Here we gather the calculated work function and density of states near the Fermi level of 6 films with (010) faces. Every value was obtained with rev-vdW-DF2 using VASP. Before these calculations, the crystal structures had been relaxed with a different method, namely PBEsol.

```
crystal,crystal structure,film,work function (eV),DOS within 0.2 eV of the Fermi level (states/eV per atom)
CoWP(010),Pnma,5.6 Å,5.12,0.94
FeB(010),Pnma,8.8 Å,5.14,0.87
TaW3(010),Cmmm,6.8 Å,5.09,0.86
CuRuBC(010),Amm2,7.0 Å,5.09,0.73
RhPbBi(010),Ima2,13.4 Å,4.11,0.57
CoNiSi2(010),Pmc2_1,17.2 Å,4.46,0.42
```

On the whole, the work function and the density of states near the Fermi level rise together: where the work function is larger, the density of states near the Fermi level is mostly higher too, with some exceptions. FeB(010) and CoWP(010) run against this tendency. FeB(010) has the larger work function (5.14 eV against 5.12 eV), while its density of states near the Fermi level of 0.87 states/eV per atom is lower than the 0.94 states/eV per atom of CoWP(010). Of all the crystals in the table, FeB(010) has the largest work function, at 5.14 eV, whereas RhPbBi(010) has the smallest work function, at 4.11 eV. Although CoWP(010) and CuRuBC(010) hardly differ in work function (5.12 eV and 5.09 eV), they are clearly apart in density of states near the Fermi level, the values being 0.94 states/eV per atom for CoWP(010) and 0.73 states/eV per atom for CuRuBC(010).